Computed change in volume per atom and maximum atomic spin moment across a set of point defects in crystals that contain iron

This table reports the change in volume per atom and maximum atomic spin moment of 10 point defects in crystals that contain iron, calculated with PBEsol using the unnamed code.

```
crystal    crystal structure                                                                defect  change in volume (%)  max. spin moment of an atom (μB)
FeNi                      C2                                                              5.56% Co                   0.0                              2.62
Fe2B                  I4/mcm                                            Al-doped, cell of 24 atoms                   4.9                              1.83
Li2FeCoO4               R-3m                                            Cd-doped, cell of 32 atoms                   5.0                              0.75
MnAlFe2                 Immm  Pt-doped, +0.75% biaxial strain in the (100) plane, cell of 32 atoms                   1.0                              2.28
Fe2CoNi5                Pmmm                                            Al-doped, cell of 32 atoms                   0.2                              2.74
Ti2MnFeO6                 R3                                            Co-doped, cell of 40 atoms                  -1.0                              3.41
LiLa2FeO6                R-3                                            Zr-doped, cell of 40 atoms                   0.1                              2.08
FePd3             Cu3Au type                                                                25% Ni                  -0.8                              3.28
MnFeNi2                 Pmmm                                            Cu-doped, cell of 32 atoms                   0.0                              2.85
GaFe3             Cu3Au type                                            Si-doped, cell of 32 atoms                  -0.6                              2.35
```

At the upper end of the range of maximum atomic spin moment lies Co-doped Ti2MnFeO6 with 3.41 μB, and at the lower end Cd-doped Li2FeCoO4 with 0.75 μB. Crystals with a larger maximum atomic spin moment tend to have a smaller change in volume per atom. This does not hold for Al-doped Fe2CoNi5 compared with Si-doped GaFe3. With a larger maximum atomic spin moment, 2.74 μB versus 2.35 μB, Al-doped Fe2CoNi5 nonetheless has a larger change in volume per atom, 0.2 % versus -0.6 %.